Calculations with SevenNet-0 in SevenNet give the substitution energy, change in volume per atom and distance to the site's neighbours of the 15 fluorine-doped crystals that contain oxygen listed below.

```
crystal,crystal structure,defect,substitution energy (eV),change in volume (%),mean distance to neighbours (Å)
HfTiO4,I-4m2,"F-doped, cell of 30 atoms",-0.1,3.010,2.2933
YNbSi2O8,I-4,"F-doped, cell of 24 atoms",-0.5,2.893,2.0152
Na2SO4,Fddd,"F-doped, cell of 28 atoms",0.5,2.803,2.2125
GeO2,P4_2/mnm,"F-doped, cell of 24 atoms",0.1,2.414,2.0922
LiO,P6_3/mmc,"F-doped, cell of 32 atoms",-2.4,2.232,1.9634
Ag2O,Pn-3m,"F-doped, cell of 24 atoms",-0.6,1.768,2.2429
Zn2BiSbO6,R-3,"F-doped, cell of 30 atoms",-0.5,1.685,2.1851
Zr3HfO8,I-42m,"F-doped, cell of 24 atoms",0.2,1.429,2.2554
ZrO2,Pca2_1,"F-doped, cell of 24 atoms",0.1,1.233,2.2758
Si3GeO8,C2/m,"F-doped, cell of 36 atoms",0.8,1.166,1.9709
ZnCdO2,R3m,"F-doped, cell of 28 atoms",-1.0,1.095,2.3032
BaZrO3,I4/mcm,"F-doped, cell of 30 atoms",-0.1,0.835,2.3147
CaCuO2,P4/mmm,"F-doped, cell of 32 atoms",-1.3,0.723,2.0309
BaSrTa2O6,P4/mmm,"F-doped, cell of 40 atoms",1.6,0.549,2.1577
BaTiO3,P4mm,"F-doped, −2.4% biaxial strain in the (001) plane, cell of 30 atoms",-0.4,-3.163,2.2707
```

F-doped HfTiO4 has the largest change in volume per atom in the table, 3.010 %, and F-doped BaTiO3 has the smallest, at -3.163 %. No clear connection between the distance to the site's neighbours and the change in volume per atom appears among these crystals. With almost equal distances to the site's neighbours (2.2758 Å and 2.2707 Å), F-doped ZrO2 and F-doped BaTiO3 still differ clearly in change in volume per atom, at 1.233 % and -3.163 %. A mean change in volume per atom of -0.593 % holds for the 3 crystals that contain barium, against 1.871 % for the rest.